Calculations with mTASK, carried out in VASP 6.6.1, yielded the gap between filled and empty levels and maximum atomic spin moment of the 16 point defects in crystals that contain oxygen shown in the table. The crystal structures had previously been relaxed with r2SCAN.

| crystal | crystal structure | defect | gap between filled and empty levels (eV) | max. spin moment of an atom (μB) |
|---|---|---|---|---|
| CaAl2O4 | P2_1/m | Sc-doped, cell of 28 atoms | 1.29 | 0.851 |
| LiTaO3 | R3c | Al-doped, cell of 40 atoms | 1.11 | 0.561 |
| Sr3AlO4F | I4/mcm | Ge-doped, cell of 36 atoms | 1.05 | 0.256 |
| ScTaPb2O6 | Pmm2 | 16.7% Cl | 0.62 | 0.190 |
| ZrO2 | Pca2_1 | 12.5% Cd | 0.44 | 0.474 |
| Mg3ZnGe2O8 | R-3m | Sb-doped, cell of 28 atoms | 0.07 | 0.215 |
| MgO2 | Pa-3 | 3.12% B | 0.00 | 0.153 |
| RhBO3 | R-3c | Pt-doped, cell of 40 atoms | 0.00 | 0.500 |
| WO3 | P4/nmm | 25% Hf | 0.00 | 0.763 |
| CaO | rock salt | Ge-doped, cell of 54 atoms | 0.00 | 0.803 |
| GaAgO2 | R-3m | Pb-doped, cell of 28 atoms | 0.00 | 0.217 |
| BiVO4 | I4_1/amd | 25% W | 0.00 | 0.557 |
| InCuO2 | R-3m | Zn-doped, cell of 28 atoms | 0.00 | 0.145 |
| NbInO4 | P2/c | Cd-doped, cell of 24 atoms | 0.00 | 0.165 |
| BaTiO3 | P4mm | W-doped, cell of 40 atoms | 0.00 | 0.534 |
| Ba4Zr3O10 | I4/mmm | Cs-doped, cell of 34 atoms | 0.00 | 0.371 |

The maximum atomic spin moment and the gap between filled and empty levels vary largely independently of each other in the table. Nearly equal maximum atomic spin moment (0.561 μB for Al-doped LiTaO3, 0.557 μB for BiVO4 with 25% W) does not imply similar gap between filled and empty levels here, as the values of 1.11 eV and 0.00 eV show.